**Crystals that contain gold and their densities of states near the Fermi level**

For 7 crystals that contain gold, the densities of states near the Fermi level were calculated with PBEsol, using SIESTA, and the results are collected in the following table. Structural relaxation was carried out beforehand, with LDA. Unlike the other columns, the mean atomic mass is not calculated but taken from the formula.

| crystal | structure | mean atomic mass (u) | DOS within 0.2 eV of the Fermi level (states/eV per atom) |
|---|---|---|---|
| Sc3AuN | Pm-3m | 69 | 1.315 |
| La2Mn3AuSi4 | P-4m2 | 75 | 0.681 |
| MnAu3B2C2 | P-6m2 | 86 | 0.496 |
| NiAuSn8 | C222 | 121 | 0.363 |
| GaAuTe2 | P3m1 | 130 | 0.334 |
| InAu3 | Pmmn | 176 | 0.297 |
| LaAuSb2 | P4/nmm | 145 | 0.287 |

The density of states near the Fermi level is highest for Sc3AuN, at 1.315 states/eV per atom, and lowest for LaAuSb2, at 0.287 states/eV per atom. The density of states near the Fermi level and the mean atomic mass tend to move in opposite directions: where the density of states near the Fermi level is higher, the mean atomic mass is usually lower. Compare InAu3 with LaAuSb2. The density of states near the Fermi level is higher for InAu3 (0.297 states/eV per atom, against 0.287 states/eV per atom), while the mean atomic mass of InAu3 is higher (176 u, against 145 u).